**Computed maximum shift of a host atom, outward shift of the neighbours and defect formation energy of point defects in crystals that contain phosphorus**

For 10 point defects in crystals that contain phosphorus, the maximum shift of a host atom, outward shift of the neighbours and defect formation energy given here come from PET-OMat-S calculations run in UPET 0.3.1.

```
crystal     crystal structure                                                               defect  max. shift of a host atom (Å)  mean outward shift of neighbours (Å)  defect formation energy (eV)
Ga3SbP2                 I-4m2                                          P vacancy, cell of 29 atoms                          0.683                                  −0.3                          2.91
GaInSbP                   R3m                                   P-on-Sb antisite, cell of 28 atoms                          0.222                                  −0.2                         −0.63
AlGa2In3P6                 Pm                           In vacancy (site 3 of 3), cell of 23 atoms                          0.328                                  −0.2                          4.01
Ga5InP6                  Pmm2                            P vacancy (site 2 of 4), cell of 23 atoms                          0.342                                  −0.1                          3.06
AlGaIn2P4                Pmm2                  P vacancy (next to 2 Ga and 2 In), cell of 31 atoms                          0.467                                   0.0                          2.29
AlGa2P3                  P3m1                     P-on-Ga antisite (site 2 of 2), cell of 24 atoms                          0.126                                   0.0                          2.42
KZnP                 P6_3/mmc  K vacancy, −1% biaxial strain in the (0001) plane, cell of 23 atoms                          0.079                                   0.0                          1.48
KLi2PS4                 I-42m                                    S-on-P antisite, cell of 32 atoms                          0.066                                   0.1                          3.53
GaIn3As3P                Pmm2                                  As-on-Ga antisite, cell of 32 atoms                          0.112                                   0.1                          1.54
Al5SbAs3P                 R3m                                   Sb-on-P antisite, cell of 40 atoms                          0.220                                   0.2                          1.00
```

The outward shift of the neighbours ranges from −0.3 Å for the P vacancy in Ga3SbP2 to 0.2 Å for the Sb-on-P antisite in Al5SbAs3P. A larger maximum shift of a host atom generally goes with a smaller outward shift of the neighbours across these crystals. The P vacancy in AlGaIn2P4 and the P-on-Sb antisite in GaInSbP go against this tendency: the P vacancy in AlGaIn2P4 has the larger maximum shift of a host atom (0.467 Å against 0.222 Å), yet its outward shift of the neighbours is larger (0.0 Å against −0.2 Å). The P-on-Sb antisite in GaInSbP and the Sb-on-P antisite in Al5SbAs3P nearly match in maximum shift of a host atom, at 0.222 Å and 0.220 Å, while their outward shifts of the neighbours of −0.2 Å and 0.2 Å are well apart. The 7 crystals that contain gallium have a mean outward shift of the neighbours of −0.1 Å, the others one of 0.1 Å.

The energies refer to neutral defects and to atoms taken from or returned to the pure elements.